# Calculated lattice parameter a, elastic constant C33 and elastic constant C11 of crystals of space group P-6m2 that contain mercury

Listed below are the lattice parameter a, elastic constant C33 and elastic constant C11 of 7 crystals of space group P-6m2 that contain mercury, as obtained from calculations at the SevenNet-0 level with SevenNet 0.13.0.

```
crystal,a (Å),C33 (GPa),C11 (GPa)
NaCuHg,4.70,18.5,57.73
NaLiHg,5.01,18.6,25.17
NaAuHg,4.92,19.8,75.16
LaGaHg,4.81,45.5,74.37
RbHgCO3F,5.18,66.1,74.53
Sc4HgPb,5.11,108.4,88.98
Mg5HgO6,3.62,166.1,159.04
```

Within this set, the lattice parameter a offers no reliable guide to the elastic constant C11. The largest lattice parameter a in the table belongs to RbHgCO3F, with 5.18 Å. At the other end of the range lies Mg5HgO6, with 3.62 Å.